# Computed density of states near the Fermi level and work function of films with (111) faces

Below are 9 films with (111) faces. Their density of states near the Fermi level and work function come from LDA calculations carried out in VASP 6.6.1. Before these calculations, the crystal structures had been relaxed with PBEsol.

| crystal | crystal structure | film | DOS within 0.2 eV of the Fermi level (states/eV per atom) | work function (eV) |
|---|---|---|---|---|
| Co(111) | fcc | 12.0 Å | 1.026 | 5.40 |
| CoSi2(111) | fluorite | 15.4 Å | 0.469 | 5.28 |
| Fe3Pt(111) | Cu3Au type | 8.5 Å | 1.350 | 5.28 |
| TaCo3(111) | Cu3Au type | 6.2 Å | 1.827 | 5.24 |
| MgPd3(111) | Cu3Au type | 6.8 Å | 1.132 | 5.00 |
| ScIn3(111) | Cu3Au type | 12.9 Å | 0.567 | 4.32 |
| LiZn(111) | – | 14 Å, Zn at the surface | 0.407 | 4.24 |
| V(111) | – | 8 Å, V at the surface | 1.486 | 4.03 |
| Ta2V7(111) | – | 8 Å, Ta at the surface | 1.472 | 3.66 |

The work function does not follow the density of states near the Fermi level in any clear way here. Averaged over the 3 crystals that contain cobalt, the work function is 5.31 eV. For the remaining crystals the mean is 4.42 eV.